In the table, 16 crystals that contain oxygen are given with their density, mean nearest-neighbour distance and effective electron mass, which were obtained from rev-vdW-DF2 calculations in Quantum ESPRESSO. The mean atomic mass is not a calculated result but follows from the formula.

```
crystal,structure,density (g/cm³),mean nearest-neighbour distance (Å),electron mass (mₑ),mean atomic mass (u)
PdGeO3,C2/m,6.03,1.8382,1.377,45.4
ZnGeO2,P4/nmm,5.25,2.0235,0.500,42.5
MgGeO2,P4/nmm,3.45,2.0545,0.441,32.2
BiSbO4,Cmmm,7.49,2.0703,0.371,65.8
TaPb2BiO6,Pmm2,8.83,2.0903,0.538,90.0
MgSn3O4,Cm,5.78,2.0966,0.391,55.6
GeSn3O4,Cm,5.87,2.1118,0.315,61.6
GeSnO2,P4mm,5.83,2.1272,0.287,55.8
SnO,Pmn2_1,5.80,2.1451,0.348,67.4
GePbO2,P4mm,7.81,2.1521,0.295,78.0
MgSn5O6,P4mm,5.49,2.1792,0.394,59.5
Sc2Ge2O5,P-3m1,4.46,2.1985,0.631,35.0
CdSnO2,P4/nmm,6.72,2.2370,0.551,65.8
In2Ge2O5,P-3m1,6.18,2.2483,0.177,50.5
PbO,Pbcm,9.38,2.2528,0.322,111.6
SnPbO2,P4mm,7.80,2.2586,0.288,89.5
```

In general, the density is higher where the mean atomic mass is higher. An exception is found for SnO and In2Ge2O5: the mean atomic mass of SnO is higher (67.4 u against 50.5 u), yet its density is lower (5.80 g/cm³ against 6.18 g/cm³). For SnO and In2Ge2O5, the ordering in density is set by the volume per atom. The atoms of SnO take up more room (19.3 Å³ against 13.6 Å³), and this outweighs their higher mass, since density is the ratio of the two. For MgSn5O6 and PdGeO3, too, the tendency does not hold. The mean atomic mass of MgSn5O6 is higher (59.5 u against 45.4 u), but a density of 5.49 g/cm³ is calculated for MgSn5O6, which is lower than the 6.03 g/cm³ obtained for PdGeO3. The lower density of MgSn5O6 compared with PdGeO3 comes from the room its atoms take up: 18.0 Å³ per atom, against 12.5 Å³. Its atoms are heavier, but density is the mean atomic mass over the volume per atom, and here the difference in volume dominates. Of all crystals in the table, MgGeO2 has the lowest density (3.45 g/cm³) and PbO the highest (9.38 g/cm³).